### Table of crystals of space group I-42m with transverse speed of sound, elastic constant C33 and volume per atom

The table lists transverse speed of sound, elastic constant C33 and volume per atom for 13 crystals of space group I-42m. We compute all values with PBEsol in the unnamed code.

| crystal | transverse speed of sound (km/s) | C33 (GPa) | volume per atom (Å³) |
|---|---|---|---|
| Li2HgSiTe4 | 1.38 | 35 | 29.6 |
| Ga2HgTe4 | 1.59 | 41 | 31.0 |
| KNa2AsO4 | 2.57 | 41 | 15.0 |
| Li2HgSiSe4 | 1.69 | 44 | 23.5 |
| Ca2AlAgS4 | 1.32 | 64 | 25.2 |
| Sc2CuAgS4 | 1.64 | 75 | 21.6 |
| Cu2PS4 | 2.12 | 75 | 18.6 |
| Zn2GaAgS4 | 2.51 | 97 | 20.1 |
| Cu3AsS4 | 2.70 | 111 | 17.8 |
| TaCu3S4 | 1.85 | 114 | 18.2 |
| Zn2AlAgO4 | 2.24 | 145 | 12.1 |
| Be2AlCuS4 | 4.00 | 146 | 16.1 |
| HfZnGa2N4 | 3.01 | 253 | 12.3 |

The table shows the elastic constant C33 mostly running against the volume per atom: larger volume per atom, lower elastic constant C33. Compare Zn2GaAgS4 with KNa2AsO4: the volume per atom of Zn2GaAgS4 is larger (20.1 Å³ against 15.0 Å³), and still its elastic constant C33 is higher, at 97 GPa against 41 GPa.

Among these crystals, HfZnGa2N4 shows the highest elastic constant C33 (253 GPa), while Li2HgSiTe4 shows the lowest (35 GPa). Mean elastic constant C33: 165 GPa for the 3 crystals that contain zinc, 75 GPa for all others.